**Computed work function and density of states near the Fermi level of films that contain zirconium**

Here are 6 films that contain zirconium. For each one we give the work function and density of states near the Fermi level, calculated with WC in SIESTA 5.4.2. Before these calculations, the structures had been relaxed with r2SCAN.

```
crystal          crystal structure    film  work function (eV)  DOS within 0.2 eV of the Fermi level (states/eV per atom)
Zr2Rh(101)                  I4/mcm  10.5 Å                3.23                                                      1.282
ZrTiSi3Ge(100)                  C2   4.3 Å                3.88                                                      0.452
Zr2Fe(101)                  I4/mcm   6.3 Å                3.31                                                      1.361
ZrTiSi4(010)                   P-1   5.0 Å                4.00                                                      0.465
ZrTiNbN3(110)                 I4mm   8.8 Å                2.69                                                      0.406
ZrHfCo4Si4(010)               C2/m   5.5 Å                4.35                                                      1.013
```

In this table, the density of states near the Fermi level and the work function show no clear relation. The mean density of states near the Fermi level is 0.441 states/eV per atom for the 3 crystals that contain titanium. It is 1.219 states/eV per atom for all the others. Of all crystals here, Zr2Fe(101) has the highest density of states near the Fermi level: 1.361 states/eV per atom. ZrTiNbN3(110) has the lowest density of states near the Fermi level: 0.406 states/eV per atom.